Crystals of three elements: mean nearest-neighbour distance and density

Computed with CHGNet 0.3.0 (the chgnet package): mean nearest-neighbour distance and density for 18 crystals of three elements. Mean atomic mass comes straight from the formula, not from the calculations.

| crystal | mean atomic mass (u) | mean nearest-neighbour distance (Å) | density (g/cm³) |
|---|---|---|---|
| MgSiN2 (R-3m) | 20.10 | 1.997 | 3.90 |
| Li2MnF6 (P-31c) | 20.31 | 1.900 | 3.08 |
| GaAl3N4 (Pm-3m) | 25.84 | 2.064 | 4.88 |
| GaAl3N4 (P-4m2) | 25.84 | 1.912 | 3.94 |
| Ti3VO8 (C222) | 26.88 | 1.941 | 3.82 |
| TiV3O8 (Cmmm) | 27.39 | 1.930 | 4.37 |
| Si4GeC3 (P-43m) | 27.63 | 1.990 | 3.62 |
| Fe2OF3 (Amm2) | 30.78 | 1.979 | 4.16 |
| NiCu5O8 (R-3m) | 36.03 | 1.940 | 5.85 |
| Al2CoNi (P4/mmm) | 42.90 | 2.474 | 6.03 |
| NiSnO3 (R-3) | 45.08 | 2.057 | 6.53 |
| CsAlO2 (Fd-3m) | 47.97 | 2.183 | 4.61 |
| Co3RuSi4 (R3) | 48.78 | 2.330 | 7.08 |
| TiSiGe (C2/m) | 49.53 | 2.531 | 5.41 |
| Si3Ge2Sn (P3m1) | 58.04 | 2.443 | 4.08 |
| Sn2SeS (Pmm2) | 87.11 | 2.891 | 5.45 |
| PbClF (P4/nmm) | 87.22 | 2.765 | 6.91 |
| Ir2RuW (Pmm2) | 167.34 | 2.699 | 18.90 |

The mean nearest-neighbour distance ranges from 1.900 Å for Li2MnF6 to 2.891 Å for Sn2SeS. Where the mean atomic mass is higher, the mean nearest-neighbour distance is mostly larger as well. One exception is NiCu5O8. Its mean atomic mass is higher than that of GaAl3N4 (Pm-3m) (36.03 u vs 25.84 u), but its mean nearest-neighbour distance is smaller (1.940 Å vs 2.064 Å). Another exception is TiV3O8 against MgSiN2. The mean atomic mass of TiV3O8 is higher, 27.39 u against 20.10 u, but its mean nearest-neighbour distance of 1.930 Å is smaller than the 1.997 Å of MgSiN2.